**Distance to the site's neighbours and change in volume per atom across point defects in crystals that contain titanium**

The table below lists the distance to the site's neighbours and change in volume per atom of 9 point defects in crystals that contain titanium, calculated with MACE-MPA-0+D3(BJ) in MACE.

| crystal | crystal structure | defect | mean distance to neighbours (Å) | change in volume (%) |
|---|---|---|---|---|
| Li2TiGeO5 | P4/nmm | Ga-doped, cell of 36 atoms | 1.85 | 1.27 |
| TiSn2Se6 | P-3m1 | As-doped, cell of 36 atoms | 2.69 | −1.69 |
| BaTiO3 | R3m | Rh-doped, cell of 35 atoms | 2.05 | −0.53 |
| TiSiO4 | Cmmm | 6.25% F | 2.04 | 0.40 |
| HfTiPb2O6 | I4mm | In-doped, cell of 40 atoms | 2.66 | −0.18 |
| TiS3 | P2_1/m | 4.17% Cl, +0.75% biaxial strain in the (001) plane | 2.52 | 1.09 |
| Sr2HfTiO6 | I4/m | 8.33% N | 1.99 | 0.56 |
| MgTiAu2Ge2 | R3m | Sb-doped, cell of 24 atoms | 2.99 | 2.07 |
| Li2TiF6 | P4_2/mnm | Fe-doped, cell of 36 atoms | 1.93 | 0.62 |

The change in volume per atom and the distance to the site's neighbours vary largely independently of each other across the table.